For 15 crystals that contain zinc, the transverse speed of sound, elastic constant C12 and shear modulus given below were calculated with PBE+D3(BJ) using CP2K.

```
crystal                transverse speed of sound (km/s)  C12 (GPa)  shear modulus (GPa)
Mg4ZnSe5 (I4/m)                                    3.23         35                   48
ZnS (wurtzite)                                     2.80         59                   32
LiZnAs (half-Heusler)                              3.06         36                   45
ZnSnO3 (R32)                                       2.85        136                   53
ZnHgSe2 (P3m1)                                     1.59         43                   17
ZnSe (wurtzite)                                    2.26         49                   27
Zn3SeS2 (I-4m2)                                    2.60         35                   31
ZnCd2SeS2 (P3m1)                                   1.87         43                   17
ZnHgS2 (R3m)                                       1.85         46                   21
ZnO (zinc blende)                                  2.58        124                   37
ZnTe (wurtzite)                                    1.99         38                   22
ZnHgS2 (P6_3mc)                                    1.83         49                   20
ZnSiN2 (P3m1)                                      4.38        117                   92
Mg4ZnO5 (I4/m)                                     5.21         84                  113
ZnSiN2 (R3m)                                       4.42        109                   93
```

On the whole, the transverse speed of sound increases with the shear modulus, though the trend admits exceptions. Take ZnHgS2 (P6_3mc) and ZnCd2SeS2. The shear modulus of ZnHgS2 (P6_3mc) is higher, 20 GPa against 17 GPa, but its transverse speed of sound, 1.83 km/s, is lower than that of ZnCd2SeS2, 1.87 km/s. Along the series ZnS 32 GPa, ZnSe 27 GPa, ZnTe 22 GPa, in which a single element descends one group, each step gives a lower value of the shear modulus. Averaged over the 3 crystals that contain mercury, the shear modulus is 19 GPa, compared with 51 GPa for the remaining entries.